Crystals that contain yttrium: mean nearest-neighbour distance and effective electron mass

This table holds calculated mean nearest-neighbour distance and effective electron mass for 6 crystals that contain yttrium. The method is PBEsol, the program VASP 6.6.1. Such calculations leave open whether all of these crystals can be made. Several exist only on paper.

| crystal | mean nearest-neighbour distance (Å) | electron mass (mₑ) |
|---|---|---|
| Y2Br3N (Ibam) | 2.56 | 1.02 |
| RbY2AgF8 (P2/m) | 2.27 | 0.65 |
| LuYO3 (R-3c) | 2.16 | 0.46 |
| YScAl2O6 (P-3m1) | 1.92 | 0.42 |
| YSc3InN5 (Cm) | 2.24 | 0.37 |
| YAl2InN4 (P2/m) | 2.14 | 0.31 |

The mean nearest-neighbour distance is largest for Y2Br3N and smallest for YScAl2O6, at 2.56 Å and 1.92 Å. Effective electron mass and mean nearest-neighbour distance tend to rise together, with a larger effective electron mass mostly paired with a larger mean nearest-neighbour distance. Compare LuYO3 with YSc3InN5: effective electron mass 0.46 mₑ against 0.37 mₑ, mean nearest-neighbour distance 2.16 Å against 2.24 Å. The effective electron mass of LuYO3 is larger, and still its mean nearest-neighbour distance is smaller.